The table below collects the net spin moment per atom and formation energy of 14 crystals of three elements, all of them calculated with PBE+U in VASP.

```
crystal,structure,net moment per atom (μB),formation energy (eV/atom)
EuGa2Ir2,P4/nmm,0.000,-0.57
Mn3FeF8,P-4,0.000,-2.83
Eu2Al9Ir3,Cmcm,0.000,-0.71
Ca2Co3O5,C2/m,0.000,-1.99
Eu2In3Au,Cmcm,0.000,-0.56
Eu4Ga16Rh3,P4/mmm,0.000,-0.50
Mn2CrO4,Cc,0.000,-2.19
MgMn4O5,P3m1,0.000,-2.15
KFe2O3,C2/m,0.167,-1.57
CrPdO3,C2/c,0.400,-1.31
GdAl3Pt2,P6/mmm,0.400,-1.01
EuZrF6,Cmme,0.875,-4.16
EuGa2Se4,Cccm,1.000,-1.31
Mn6FeO8,C2/m,1.345,-1.68
```

The formation energy and the net spin moment per atom of these crystals do not appear to be related in any clear way. The highest formation energy in the table belongs to Eu4Ga16Rh3 and the lowest to EuZrF6, the two values being −0.50 eV/atom and −4.16 eV/atom. Averaged over the 3 crystals that contain gallium, the formation energy comes to −0.79 eV/atom, compared with −1.83 eV/atom for the remainder.